**Values of degrees of spin polarisation near the Fermi level for crystals of space group R-3m**

The table lists the degrees of spin polarisation near the Fermi level of 9 crystals of space group R-3m, calculated with r2SCAN in VASP. All calculations use structures previously relaxed with PBE. Unlike the other columns, the mean atomic mass requires no calculation beyond the formula.

```
crystal     degree of spin polarisation (%)  mean atomic mass (u)
AlCo                                   55.4                 42.96
Fe5Co3Pt2                              68.7                 84.62
FePd                                   69.2                 81.13
Fe5Ni3Pt2                              70.3                 84.55
Al4CoNi2Ru                             27.1                 48.16
FeRu                                    8.5                 78.46
Al2Cu3Ru3                              12.8                 68.48
CoPt                                   62.8                127.01
NaTiS2                                 85.7                 33.74
```

Of the crystals listed, NaTiS2 has the highest degree of spin polarisation near the Fermi level (85.7 %) and FeRu the lowest (8.5 %). No trend linking mean atomic mass to degree of spin polarisation near the Fermi level is evident in the data. Within the table, the 3 crystals that contain ruthenium show a mean degree of spin polarisation near the Fermi level of 16.1 %, compared with 68.7 % for those that do not.